## Table of refractive index and minimum direct gap for crystals of three elements

Calculations with PBE in Quantum ESPRESSO 7.5 give the refractive index and minimum direct gap of 8 crystals of three elements. The table collects the results. Before these calculations, all structures were relaxed with PBEsol. The mean atomic mass in the table was not computed. It is fixed by the chemical formula.

| crystal | structure | mean atomic mass (u) | long-wavelength refractive index | minimum direct gap (eV) |
|---|---|---|---|---|
| K2HF | P4/mmm | 25 | 1.532 | 4.110 |
| LaAlO3 | R-3c | 43 | 2.168 | 4.069 |
| NaAgCl2 | P4/mmm | 50 | 1.969 | 3.429 |
| Cs2TeCl6 | Fm-3m | 67 | 1.828 | 2.834 |
| TiNF | half-Heusler | 27 | 3.231 | 2.360 |
| PbTiO3 | Amm2 | 61 | 2.713 | 2.320 |
| GaCuO2 | P6_3/mmc | 41 | 2.432 | 1.738 |
| Tl3IBr2 | P-6m2 | 150 | 2.329 | 1.733 |

The minimum direct gap reaches its maximum for K2HF and its minimum for Tl3IBr2. The two values are 4.110 eV and 1.733 eV. On the whole, the refractive index is lower where the minimum direct gap is larger. This is a tendency, not a law. TiNF is an exception. Its minimum direct gap is larger than that of Tl3IBr2 (2.360 eV against 1.733 eV). Yet its refractive index, 3.231, is higher than that of Tl3IBr2, 2.329.